**Crystals of two elements: elastic constant C11 and static permittivity**

Listed below are 15 crystals of two elements with their elastic constant C11 and static permittivity, as calculated with PBEsol in VASP.

| crystal | structure | C11 (GPa) | static relative permittivity |
|---|---|---|---|
| TiO2 | rutile | 275.24 | 443.52 |
| BaO | NiAs type | 115.44 | 26.27 |
| La2S3 | P-3m1 | 103.97 | 19.25 |
| Ga2O3 | R-3c | 383.18 | 15.01 |
| SiO2 | Pa-3 | 659.31 | 14.60 |
| MgS | rock salt | 154.35 | 14.54 |
| AgH | wurtzite | 127.10 | 12.37 |
| SrSe2 | I4/mcm | 73.49 | 11.72 |
| GeC | zinc blende | 328.84 | 11.00 |
| SiO2 | rutile | 424.51 | 10.59 |
| Ge3N4 | P6_3/m | 296.98 | 10.08 |
| ZnS | wurtzite | 126.43 | 8.84 |
| TiO2 | P6_222 | 100.66 | 8.11 |
| BeS | wurtzite | 190.07 | 7.23 |
| SiO2 | P4_32_12 | 52.42 | 4.01 |

The elastic constant C11 of a crystal here gave no useful indication of its static permittivity. The highest static permittivity was calculated for TiO2 (rutile), at 443.52, and the lowest static permittivity for SiO2 (P4_32_12), at 4.01.